## Calculated product of resistivity and mean free path, transverse speed of sound and elastic constant C44 for crystals of the Cu3Au type

I ran PBE calculations in VASP for 19 crystals of the Cu3Au type, and the table collects the resulting product of resistivity and mean free path, transverse speed of sound and elastic constant C44.

```json
[
  {"crystal": "PtW3", "resistivity × mean free path (×10⁻¹⁶ Ω m²)": 6.3, "transverse speed of sound (km/s)": 2.494, "C44 (GPa)": 185},
  {"crystal": "AgPt3", "resistivity × mean free path (×10⁻¹⁶ Ω m²)": 6.9, "transverse speed of sound (km/s)": 1.865, "C44 (GPa)": 82},
  {"crystal": "LuGa3", "resistivity × mean free path (×10⁻¹⁶ Ω m²)": 9.2, "transverse speed of sound (km/s)": 2.099, "C44 (GPa)": 38},
  {"crystal": "ZrAl3", "resistivity × mean free path (×10⁻¹⁶ Ω m²)": 9.5, "transverse speed of sound (km/s)": 3.982, "C44 (GPa)": 73},
  {"crystal": "Ag3Sn", "resistivity × mean free path (×10⁻¹⁶ Ω m²)": 9.7, "transverse speed of sound (km/s)": 1.469, "C44 (GPa)": 25},
  {"crystal": "GaNi3", "resistivity × mean free path (×10⁻¹⁶ Ω m²)": 9.9, "transverse speed of sound (km/s)": 2.939, "C44 (GPa)": 113},
  {"crystal": "LuTl3", "resistivity × mean free path (×10⁻¹⁶ Ω m²)": 10.7, "transverse speed of sound (km/s)": 1.012, "C44 (GPa)": 17},
  {"crystal": "Mg3Sn", "resistivity × mean free path (×10⁻¹⁶ Ω m²)": 10.9, "transverse speed of sound (km/s)": 2.564, "C44 (GPa)": 21},
  {"crystal": "ScPd3", "resistivity × mean free path (×10⁻¹⁶ Ω m²)": 11.7, "transverse speed of sound (km/s)": 2.560, "C44 (GPa)": 83},
  {"crystal": "La3Sn", "resistivity × mean free path (×10⁻¹⁶ Ω m²)": 11.7, "transverse speed of sound (km/s)": 1.854, "C44 (GPa)": 30},
  {"crystal": "Al3Rh", "resistivity × mean free path (×10⁻¹⁶ Ω m²)": 12.5, "transverse speed of sound (km/s)": 2.938, "C44 (GPa)": 43},
  {"crystal": "ScAl3", "resistivity × mean free path (×10⁻¹⁶ Ω m²)": 13.3, "transverse speed of sound (km/s)": 4.745, "C44 (GPa)": 69},
  {"crystal": "LaTl3", "resistivity × mean free path (×10⁻¹⁶ Ω m²)": 13.3, "transverse speed of sound (km/s)": 1.361, "C44 (GPa)": 23},
  {"crystal": "VZn3", "resistivity × mean free path (×10⁻¹⁶ Ω m²)": 14.6, "transverse speed of sound (km/s)": 2.994, "C44 (GPa)": 86},
  {"crystal": "Ni3Si", "resistivity × mean free path (×10⁻¹⁶ Ω m²)": 25.1, "transverse speed of sound (km/s)": 3.658, "C44 (GPa)": 131},
  {"crystal": "Ni3Ge", "resistivity × mean free path (×10⁻¹⁶ Ω m²)": 26.7, "transverse speed of sound (km/s)": 3.089, "C44 (GPa)": 105},
  {"crystal": "TiPd3", "resistivity × mean free path (×10⁻¹⁶ Ω m²)": 31.5, "transverse speed of sound (km/s)": 2.974, "C44 (GPa)": 111},
  {"crystal": "Pt3Sn", "resistivity × mean free path (×10⁻¹⁶ Ω m²)": 32.3, "transverse speed of sound (km/s)": 1.853, "C44 (GPa)": 68},
  {"crystal": "Pt3Pb", "resistivity × mean free path (×10⁻¹⁶ Ω m²)": 36.4, "transverse speed of sound (km/s)": 1.544, "C44 (GPa)": 54}
]
```

The largest product of resistivity and mean free path in the table belongs to Pt3Pb, at 36.4 ×10⁻¹⁶ Ω m², and the smallest to PtW3, at 6.3 ×10⁻¹⁶ Ω m². Knowing the transverse speed of sound of a crystal in this table does not help much in guessing its product of resistivity and mean free path.